**Fermi velocities of crystals of space group F-43m, calculated values**

Here are the calculated Fermi velocities for 13 crystals of space group F-43m, obtained with r2SCAN+rVV10 in VASP. Before these calculations, the structures were relaxed with PBE, a different method. The mean atomic masses are taken from the formulas and were not calculated.

| crystal | mean Fermi velocity (×10⁵ m/s) | mean atomic mass (u) |
|---|---|---|
| NbAlAgRu | 2.575 | 82 |
| AlAgRuW | 3.056 | 105 |
| TiCu2Au | 3.377 | 93 |
| TiAlAgRu | 4.030 | 71 |
| GaNiCuPd | 5.670 | 75 |
| InNiCuPd | 6.153 | 86 |
| ZnNiCuPd | 7.572 | 74 |
| Cu2AuPt | 7.907 | 130 |
| AlNiCuAu | 8.181 | 87 |
| NiCuAgSn | 8.590 | 87 |
| CoCu2Au | 8.792 | 96 |
| Li2AgSn | 10.199 | 60 |
| InCu2Au | 13.220 | 110 |

Of the crystals in the table, InCu2Au has the highest Fermi velocity, 13.220 ×10⁵ m/s, and NbAlAgRu the lowest Fermi velocity, 2.575 ×10⁵ m/s. Sorting by Fermi velocity does not sort the mean atomic mass in any recognizable way. Averaged over the 3 crystals that contain ruthenium, the Fermi velocity is 3.220 ×10⁵ m/s, against 7.966 ×10⁵ m/s for the rest.